### Point defects in crystals that contain germanium, calculated defect formation energy and gap between filled and empty levels

All values in this table were calculated with PBE, using Quantum ESPRESSO. It covers the defect formation energy and gap between filled and empty levels of 17 point defects in crystals that contain germanium.

| crystal | crystal structure | defect | defect formation energy (eV) | gap between filled and empty levels (eV) |
|---|---|---|---|---|
| ZrSi4GeN8 | I-4 | Ge-on-Si antisite, cell of 28 atoms | 2.380 | 2.273 |
| HfGeSn2O8 | Cmm2 | O vacancy (site 3 of 4), cell of 23 atoms | 3.655 | 1.956 |
| Zn2GeSnO6 | R3 | O interstitial, cell of 41 atoms | 2.476 | 0.944 |
| SiGeO4 | P2_1 | Si vacancy, cell of 23 atoms | 15.104 | 0.880 |
| GeAsSe | – | Se-on-Ge antisite (site 1 of 2), sheet, cell of 24 atoms | 1.905 | 0.818 |
| Si5Ge7N16 | P1 | N interstitial, cell of 29 atoms | 4.573 | 0.703 |
| Si5Ge3 | R3m | Si-on-Ge antisite (site 3 of 3), cell of 32 atoms | 0.040 | 0.582 |
| HfGeO4 | I4_1/a | Ge vacancy, cell of 23 atoms | 10.460 | 0.442 |
| Ge7Te4SeS2 | Cm | Te vacancy (site 4 of 4), cell of 41 atoms | 2.218 | 0.326 |
| Si2GeN4 | Cc | N vacancy (site 3 of 4), cell of 27 atoms | 3.908 | 0.167 |
| GeSb4Te7 | P-3m1 | Te vacancy (site 3 of 4), cell of 35 atoms | 1.371 | 0.141 |
| SrCaGe | Pnma | Ge vacancy, cell of 23 atoms | 2.984 | 0.020 |
| Mg2GeSnO6 | R3 | Ge vacancy, cell of 39 atoms | 10.674 | 0.000 |
| Si7Ge5 | Cm | Ge vacancy (site 2 of 5), cell of 23 atoms | 2.770 | 0.000 |
| SiGe5N8 | Pm | N vacancy (site 3 of 8), cell of 27 atoms | 2.291 | 0.000 |
| Li2Be2GeS | P4mm | S vacancy, cell of 23 atoms | 3.111 | 0.000 |
| TiPtGe | half-Heusler | Ge vacancy, cell of 23 atoms | 3.694 | 0.000 |

The O vacancy in HfGeSn2O8 and the Ge vacancy in TiPtGe had nearly the same defect formation energy (3.655 eV and 3.694 eV) but clearly different gap between filled and empty levels: 1.956 eV against 0.000 eV. No clear relation between the defect formation energy and the gap between filled and empty levels was found in this table.

The energies listed were for neutral defects, referenced to the pure elements as the source and sink of atoms.